### Crystals that contain oxygen: formation energy and net spin moment per atom

For 10 crystals that contain oxygen we give the formation energy and net spin moment per atom. All values were computed with PBE using SIESTA.

```
crystal    structure  formation energy (eV/atom)  net moment per atom (μB)
MnCoSO            Cm                       -0.81                      0.00
Fe3NiO4        Pm-3m                       -0.91                      1.75
Na4RhO4         I4/m                       -1.26                      0.33
IrMoO4          Cmmm                       -1.44                      0.17
Sr2IrS2O2     I4/mmm                       -1.71                      0.13
Na2VZnO4       P-6m2                       -1.73                      0.00
TiMn2MoO6         R3                       -2.10                      0.20
TiVMn2O6          R3                       -2.32                      0.10
Y2MnFeO6      P4/mmm                       -2.38                      0.63
Ca2NbFeO6     P4/mmm                       -2.64                      0.38
```

No consistent trend connects the net spin moment per atom with the formation energy in the table. Splitting the table, the 3 crystals that contain iron average 0.92 μB in net spin moment per atom, while the others average 0.13 μB.